Crystals of three elements: maximum zone-centre phonon frequency without LO shift, density and elastic constant C11 from calculations

What you see in the table are the maximum zone-centre phonon frequency without LO shift, density and elastic constant C11 of 13 crystals of three elements, calculated with PET-OMat-S using UPET.

| crystal | structure | max. phonon at Γ, no LO shift (cm⁻¹) | density (g/cm³) | C11 (GPa) |
|---|---|---|---|---|
| Ta3W2C5 | R-3m | 657.41 | 14.74 | 549 |
| W5MoN6 | P-6m2 | 469.71 | 14.72 | 609 |
| PtIrSi2 | P4/mmm | 352.74 | 13.10 | 225 |
| AgAu2Sn | P-6m2 | 154.09 | 11.46 | 73 |
| AlGaMo6 | Pm-3 | 338.42 | 9.15 | 369 |
| NbGaCo2 | P4/mmm | 229.46 | 8.89 | 266 |
| Ti2RhRu | P4/mmm | 266.95 | 8.43 | 277 |
| ZrMoN2 | P-3m1 | 531.16 | 7.98 | 393 |
| Y2GaAg | P4/mmm | 147.52 | 6.26 | 75 |
| W2TeO9 | P4/mmm | 951.14 | 6.21 | 567 |
| Zr2Si3C5 | P3m1 | 849.87 | 4.22 | 305 |
| Na2ZnGe | F-43m | 200.86 | 3.85 | 49 |
| Li5InP | P4/mmm | 450.85 | 2.41 | 49 |

If you scan the maximum zone-centre phonon frequency without LO shift column, the top value belongs to W2TeO9 with 951.14 cm⁻¹ and the bottom value to Y2GaAg with 147.52 cm⁻¹. The elastic constant C11 and the maximum zone-centre phonon frequency without LO shift mostly go up together here. Where the elastic constant C11 is higher, the maximum zone-centre phonon frequency without LO shift is usually higher too.

Not every pair fits. For NbGaCo2 the elastic constant C11 is 266 GPa and for Li5InP it is 49 GPa, so NbGaCo2 is ahead there. Its maximum zone-centre phonon frequency without LO shift, however, is lower: 229.46 cm⁻¹ for NbGaCo2, 450.85 cm⁻¹ for Li5InP. For the 3 crystals that contain tungsten, the maximum zone-centre phonon frequency without LO shift averages 692.75 cm⁻¹, compared with 352.19 cm⁻¹ for the remaining ones.